**Lattice parameter c and density of states near the Fermi level across crystals of space group I4mm that contain nitrogen**

For 7 crystals of space group I4mm that contain nitrogen, the lattice parameter c and density of states near the Fermi level were calculated with PBE using GPAW 26.7.0, and the results are collected below.

```
crystal   c (Å)  DOS within 0.2 eV of the Fermi level (states/eV per atom)
CrWN2     11.42                                                      0.594
WMoN2     12.02                                                      0.478
TiNb2CN2  13.15                                                      0.412
Hf3TiCN3   9.04                                                      0.306
Hf2NbC2N  13.79                                                      0.295
Hf2TiC2N  13.64                                                      0.232
ZrHf2C2N  13.92                                                      0.205
```

- In general, where the lattice parameter c is larger, the density of states near the Fermi level is lower, with some exceptions.
- It does not hold for WMoN2 and Hf3TiCN3. Here the crystal with the larger lattice parameter c, WMoN2 (12.02 Å against 9.04 Å), is also the one whose density of states near the Fermi level is higher (0.478 states/eV per atom against 0.306 states/eV per atom).
- The largest lattice parameter c belongs to ZrHf2C2N, and the smallest to Hf3TiCN3.